## Surface energy and density of states near the Fermi level of films with (110) faces

The following table brings together 6 films with (110) faces, with surface energy and density of states near the Fermi level for each, as calculated with r2SCAN+D3(BJ) in the unnamed program.

\begin{tabular}{lrrrr}
\hline
crystal & crystal structure & film & surface energy (J/m²) & DOS within 0.2 eV of the Fermi level (states/eV per atom) \\
\hline
LiAg(110) & CsCl type & 4.4 Å & 0.9 & 0.31 \\
Ti4Al5Ag(110) & P4/mmm & 8.0 Å & 2.0 & 0.82 \\
IrO2(110) & I4\_1/amd & 8.2 Å & 2.0 & 0.57 \\
Zr4AgAu(110) & P4/mmm & 9.2 Å & 2.1 & 1.33 \\
TiSi2(110) & Fddd & 4.1 Å & 2.4 & 0.37 \\
TaC(110) & rock salt & 14.1 Å & 3.9 & 0.35 \\
\hline
\end{tabular}

Comparing the density of states near the Fermi level with the surface energy reveals no obvious pattern among these crystals. At one end of the range stands TaC(110), whose surface energy of 3.9 J/m² is the highest here. At the other end is LiAg(110), with 0.9 J/m².